## Debye temperature, birefringence and longitudinal speed of sound for crystals of three elements

The table below covers 7 crystals of three elements. For each one it gives the Debye temperature, birefringence and longitudinal speed of sound as I computed them with PBEsol in VASP.

| crystal | structure | elastic Debye temperature (K) | birefringence, extraordinary less ordinary index | longitudinal speed of sound (km/s) |
|---|---|---|---|---|
| SrAs2O6 | P-31m | 506.7 | -0.181 | 6.435 |
| ZrGeO4 | I-4m2 | 475.1 | 0.021 | 7.068 |
| HfSnO3 | cubic perovskite | 449.0 | 0.000 | 5.978 |
| Ca2MgSe3 | P-3m1 | 340.4 | 0.007 | 5.063 |
| Na4SeS | P4/mmm | 308.0 | 0.000 | 4.664 |
| BaMoO4 | I4_1/a | 294.1 | -0.004 | 4.389 |
| ZnSO4 | I-4 | 259.1 | 0.019 | 3.389 |

The birefringence ranges from -0.181 for SrAs2O6 up to 0.021 for ZrGeO4. The Debye temperature tells you little about the birefringence in this table. I don't see a consistent pattern.